The table below lists the minimum direct gap and surface energy of 12 films that contain oxygen. All values were calculated with PBE in FLEUR.

| crystal | crystal structure | film | minimum direct gap (eV) | surface energy (J/m²) |
|---|---|---|---|---|
| Mg2ZnO3(100) | C2/m | 6.4 Å | 2.402 | 0.744 |
| CaO(110) | rock salt | 3.4 Å | 2.421 | 1.149 |
| La2O3(0001) | P-3m1 | 6.2 Å | 3.976 | 0.633 |
| ZnO(001) | rock salt | 13.0 Å | 1.952 | 0.601 |
| LiAlO2(11-20) | R-3m | 12.7 Å | 3.583 | 1.958 |
| ZrO2(100) | P4_2/nmc | 16.3 Å | 3.443 | 1.083 |
| SiO2(100) | rutile | 6.4 Å | 4.574 | 0.950 |
| CdO(110) | zinc blende | 10.9 Å | 0.491 | 0.671 |
| Li2O(111) | antifluorite | 8.0 Å | 3.123 | 0.537 |
| ZnSnO3(10-11) | R-3 | 8.9 Å | 1.288 | 1.436 |
| MgO(001) | rock salt | 6.4 Å | 3.492 | 0.878 |
| Bi2SeO2(100) | I4/mmm | 7.9 Å | 1.571 | 0.385 |

- Among these crystals, the minimum direct gap is largest for SiO2(100) (4.574 eV) and smallest for CdO(110) (0.491 eV).
- Knowing the minimum direct gap of a crystal here does not say much about its surface energy.
- If the table is split, the 3 crystals that contain zinc give a mean minimum direct gap of 1.881 eV, and the remaining crystals give 2.964 eV.